# Mean nearest-neighbour distance and surface energy of selected films with (11-20) faces

The table lists the mean nearest-neighbour distance and surface energy of 15 films with (11-20) faces, calculated with PET-OMat-S in UPET 0.3.1.

| crystal | crystal structure | film | mean nearest-neighbour distance (Å) | surface energy (J/m²) |
|---|---|---|---|---|
| WMo2C3(11-20) | P-6m2 | 4.3 Å | 2.0760 | 3.5 |
| MoC(11-20) | WC type | 4.3 Å | 2.0709 | 3.4 |
| FeNi(11-20) | R-3m | 7.4 Å | 2.4214 | 2.3 |
| MoN(11-20) | P6_3/mmc | 4.3 Å | 2.0696 | 2.1 |
| WN(11-20) | WC type | 4.3 Å | 2.1066 | 2.0 |
| MnCu(11-20) | R-3m | 9.0 Å | 2.5214 | 1.7 |
| TiAs(11-20) | P6_3/mmc | 7.2 Å | 2.4958 | 1.3 |
| NaCuAs(11-20) | P6_3/mmc | 8.1 Å | 2.5223 | 0.7 |
| YbTlSeS(11-20) | R3m | 6.3 Å | 2.6965 | 0.6 |
| Al2InAs3(11-20) | P3m1 | 4.1 Å | 2.4601 | 0.5 |
| AlInAs2(11-20) | R3m | 4.2 Å | 2.4810 | 0.4 |
| In2SbN(11-20) | R3m | 5.8 Å | 2.3378 | 0.3 |
| Cd4HgSe4S(11-20) | R3m | 6.4 Å | 2.6024 | 0.3 |
| CrNiTe2(11-20) | P-3m1 | 4.0 Å | 2.5885 | 0.2 |
| AlAuTe2(11-20) | P3m1 | 8.8 Å | 2.6434 | -0.1 |

Of all the entries, YbTlSeS(11-20) has the largest mean nearest-neighbour distance, at 2.6965 Å. The smallest is that of MoN(11-20), at 2.0696 Å. On the whole, the mean nearest-neighbour distance is smaller where the surface energy is higher. The tendency does not hold for MnCu(11-20) and In2SbN(11-20). Although MnCu(11-20) has the higher surface energy of the two (1.7 J/m², 0.3 J/m²), its mean nearest-neighbour distance of 2.5214 Å is larger than the 2.3378 Å of In2SbN(11-20). NaCuAs(11-20) and AlInAs2(11-20) are a further exception. NaCuAs(11-20) has the higher surface energy (0.7 J/m² against 0.4 J/m²), yet its mean nearest-neighbour distance of 2.5223 Å is larger than that of AlInAs2(11-20), which is 2.4810 Å.